For 8 crystals that contain tungsten, the mean nearest-neighbour distance and formation energy were obtained from PBEsol calculations carried out in CP2K 2026.2, and the results are compiled below.

| crystal | mean nearest-neighbour distance (Å) | formation energy (eV/atom) |
|---|---|---|
| Re2WO9 (P-3m1) | 1.868 | -1.9662 |
| Ti2WSnS8 (C2/m) | 2.419 | -0.9585 |
| Li6WGeS8 (P-42m) | 2.307 | -0.8736 |
| TiAl2W3C2 (P3m1) | 2.268 | -0.2807 |
| WSiGe (Cmmm) | 2.640 | -0.1662 |
| W2Mo (I4/mmm) | 2.728 | -0.0010 |
| AlW (Cmme) | 2.679 | 0.1075 |
| CoWGe (P3_112) | 2.528 | 0.1559 |

The mean nearest-neighbour distances range from 1.868 Å for Re2WO9 to 2.728 Å for W2Mo. A larger mean nearest-neighbour distance is generally accompanied by a higher formation energy, although the trend is not strict. An exception is provided by Ti2WSnS8 and TiAl2W3C2: Ti2WSnS8 has the larger mean nearest-neighbour distance (2.419 Å against 2.268 Å), yet its formation energy is lower (-0.9585 eV/atom against -0.2807 eV/atom). The trend is also broken by W2Mo and CoWGe, since the mean nearest-neighbour distance of W2Mo (2.728 Å) is larger than that of CoWGe (2.528 Å), while the formation energy of W2Mo (-0.0010 eV/atom) is lower than that of CoWGe (0.1559 eV/atom).